For 9 platinum-doped crystals, the change in volume per atom and distance to the site's neighbours were computed with PBEsol using the unnamed plane-wave code, and the results are given in the table.

<table>
<tr><th>crystal</th><th>crystal structure</th><th>defect</th><th>change in volume (%)</th><th>mean distance to neighbours (Å)</th></tr>
<tr><td>ZnSnP2</td><td>I-42d</td><td>Pt-doped, cell of 40 atoms</td><td>-1.63</td><td>2.31</td></tr>
<tr><td>Ag</td><td>fcc</td><td>Pt-doped, cell of 27 atoms</td><td>-0.60</td><td>2.85</td></tr>
<tr><td>Ge</td><td>diamond</td><td>Pt-doped, cell of 32 atoms</td><td>-0.10</td><td>2.40</td></tr>
<tr><td>LuPd3</td><td>Cu3Au type</td><td>Pt-doped, cell of 32 atoms</td><td>0.03</td><td>2.84</td></tr>
<tr><td>PdTe2</td><td>CdI2 type</td><td>Pt-doped, cell of 27 atoms</td><td>0.24</td><td>2.69</td></tr>
<tr><td>HfN</td><td>rock salt</td><td>Pt-doped, cell of 32 atoms</td><td>1.66</td><td>2.42</td></tr>
<tr><td>LiFeP</td><td>P4/nmm</td><td>Pt-doped, cell of 24 atoms</td><td>2.47</td><td>2.34</td></tr>
<tr><td>TiNiSi</td><td>half-Heusler</td><td>Pt-doped, cell of 24 atoms</td><td>2.48</td><td>2.48</td></tr>
<tr><td>CoNiSi4</td><td>P4/mmm</td><td>Pt-doped, cell of 24 atoms</td><td>2.91</td><td>2.44</td></tr>
</table>

No clear relation between the distance to the site's neighbours and the change in volume per atom is apparent in this table. Values of the distance to the site's neighbours extend from 2.85 Å in the case of Pt-doped Ag to 2.31 Å in the case of Pt-doped ZnSnP2.